## Formation energy, elastic constant C12, elastic constant C33 and volume per atom for crystals that contain selenium

This table holds formation energy, elastic constant C12, elastic constant C33 and volume per atom of 10 crystals that contain selenium. None of it is measured. I calculated everything with MACE-MPA-0 in MACE 0.3.16.

```
crystal      structure  formation energy (eV/atom)  C12 (GPa)  C33 (GPa)  volume per atom (Å³)
Cd2Sn2Te3Se     P4/mmm                     -0.3391         34      76.15                  29.4
Cd5Se4O         I4/mmm                     -0.5487         43      78.02                  22.0
ZnNiSe2           R-3m                     -0.2513         59     121.53                  17.6
CdPbTeSe          P3m1                     -0.4069         19      45.68                  38.0
Mn2TeSe          P-4m2                     -0.2777         25      57.87                  29.6
NiPtSe2          P-3m1                     -0.1560        125     196.79                  17.6
HfSn3Se8          R-3m                     -0.5844         18      55.85                  28.1
La2SeO2          P-3m1                     -3.2445         63     161.79                  20.9
Cu2SeO           P-4m2                     -0.3421         50     147.76                  15.4
Mg2Cd2SeS3        P3m1                     -0.9915         44      78.61                  25.8
```

The elastic constant C12 and the elastic constant C33 tend to rise together in this table. One exception: ZnNiSe2 has a higher elastic constant C12 than Cu2SeO, 59 GPa against 50 GPa, but its elastic constant C33 is lower, 121.53 GPa against 147.76 GPa.

3 crystals contain tellurium. Their elastic constant C12 averages 26 GPa, against 57 GPa for the remaining ones. Of all entries, NiPtSe2 has the highest elastic constant C12 (125 GPa) and HfSn3Se8 the lowest (18 GPa).

Some of these crystals exist only on paper. Whether all of them can be made is not something these calculations show.